Table of band gaps for crystals that contain germanium

The table below lists the band gaps of 11 crystals that contain germanium, calculated with G0W0@PBE in VASP 6.6.1. The structures used were not relaxed with the present method but had been relaxed earlier with LDA. The mean atomic mass in the table is not a result of the calculations but follows directly from the formula.

| crystal | structure | mean atomic mass (u) | band gap (eV) |
|---|---|---|---|
| GeTe | R3m | 100 | 0.38 |
| Ge2TeS | Cm | 76 | 0.49 |
| TiPtGe | half-Heusler | 105 | 1.31 |
| ZrPtGe | half-Heusler | 120 | 1.56 |
| Ge3SnO8 | C2/m | 39 | 3.51 |
| GeO2 | P4_2/mnm | 35 | 4.05 |
| ZrSi2GeN4O2 | P1 | 31 | 5.31 |
| SiGeO4 | Pmn2_1 | 27 | 5.77 |
| HfGeO4 | Pc | 53 | 5.84 |
| SiGeO4 | I4_1md | 27 | 5.90 |
| MgGeO3 | R-3 | 29 | 6.64 |

Mean atomic mass and band gap run roughly against each other: the crystals with a higher mean atomic mass mostly have a smaller band gap. Exceptions exist, such as ZrPtGe compared with GeTe. The mean atomic mass of ZrPtGe (120 u) is higher than that of GeTe (100 u), but its band gap (1.56 eV) is larger than 0.38 eV. The mean band gap is 5.29 eV for the 7 crystals that contain oxygen and 0.94 eV for all others in the table. The smallest band gap is obtained for GeTe (0.38 eV) and the largest band gap for MgGeO3 (6.64 eV).